# Mean nearest-neighbour distance and density of crystals of space group C2 that contain arsenic

Here are 9 crystals of space group C2 that contain arsenic together with their mean nearest-neighbour distance and density. These values are calculated, not measured: the method is PET-OMat-S+D3(BJ), and the program is UPET. Unlike the other columns, the mean atomic mass was not calculated with the method above but worked out from the formula.

| crystal | mean atomic mass (u) | mean nearest-neighbour distance (Å) | density (g/cm³) |
|---|---|---|---|
| In5Sb2As3 | 104 | 2.688 | 5.578 |
| Mg2Ge2SbAs3 | 68 | 2.507 | 4.305 |
| Al2Ga3InAs6 | 69 | 2.470 | 4.827 |
| Al5Ga2As7 | 57 | 2.455 | 4.151 |
| Cd2As3P | 80 | 2.441 | 5.522 |
| Cd2Ge2AsP3 | 67 | 2.400 | 4.864 |
| Cu2Ag4AsPSe8 | 81 | 2.398 | 5.766 |
| Cd2AsP3 | 65 | 2.350 | 4.810 |
| AuAsP2Se7 | 81 | 2.254 | 5.086 |

Comparing the columns, crystals with a higher mean atomic mass mostly have a higher density as well. A departure from this is found for In5Sb2As3 and Cu2Ag4AsPSe8. Although the mean atomic mass of In5Sb2As3 is higher (104 u versus 81 u), its density is lower (5.578 g/cm³ versus 5.766 g/cm³).

Density is mean atomic mass over volume per atom. The atoms of In5Sb2As3 are heavier, but they also take up more room (31.03 Å³ against 23.33 Å³ for Cu2Ag4AsPSe8), and that makes In5Sb2As3 the less dense one. Of all the crystals listed, Cu2Ag4AsPSe8 has the highest density, 5.766 g/cm³, while Al5Ga2As7 has the lowest, 4.151 g/cm³. The 5 crystals that contain phosphorus have a mean density of 5.210 g/cm³. For the others, the mean is 4.715 g/cm³.